We calculated minimum optical phonon frequency, effective hole mass, lattice thermal conductivity at 300 K and band gap for 12 crystals of space group I-42m. The runs used r2SCAN in the unnamed code. Results are in the table.

| crystal | min. optical phonon at Γ (cm⁻¹) | hole mass (mₑ) | lattice thermal conductivity at 300 K (W/(m K)) | band gap (eV) |
|---|---|---|---|---|
| Zn2GaCuS4 | 87 | 0.5 | 15.69 | 1.75 |
| In4SbAsP2 | 56 | 0.1 | 17.00 | 0.33 |
| CdAg2SiTe4 | 28 | 0.2 | 1.11 | 0.64 |
| MgAg2SnSe4 | 35 | 0.2 | 0.82 | 0.47 |
| MgCu2GeTe4 | 50 | 0.2 | 6.54 | 0.36 |
| AlAgHg2Te4 | 23 | 0.2 | 0.86 | 0.51 |
| Mg2AlAgSe4 | 48 | 1.6 | 2.69 | 2.38 |
| Ga4SbAsP2 | 86 | 0.2 | 29.23 | 0.99 |
| Zn2AlAgSe4 | 46 | 0.4 | 3.38 | 1.66 |
| GaCd2AgSe4 | 33 | 0.3 | 2.06 | 0.89 |
| InCd2AgSe4 | 34 | 0.2 | 2.24 | 0.67 |
| MgAg2SnS4 | 47 | 0.5 | 1.09 | 0.97 |

Zn2GaCuS4 has the highest minimum optical phonon frequency in the table, at 87 cm⁻¹. AlAgHg2Te4 has the lowest, at 23 cm⁻¹. Sorting by lattice thermal conductivity at 300 K roughly sorts by minimum optical phonon frequency too. A higher lattice thermal conductivity at 300 K mostly means a higher minimum optical phonon frequency.

CdAg2SiTe4 and MgAg2SnSe4 go against this. CdAg2SiTe4 has the higher lattice thermal conductivity at 300 K (1.11 W/(m K) against 0.82 W/(m K)), yet its minimum optical phonon frequency is lower: 28 cm⁻¹ against 35 cm⁻¹. Mean minimum optical phonon frequency: 37 cm⁻¹ for the 8 crystals that contain silver, 70 cm⁻¹ for the rest. These calculations do not show whether all of these crystals can be made. Some exist only on paper.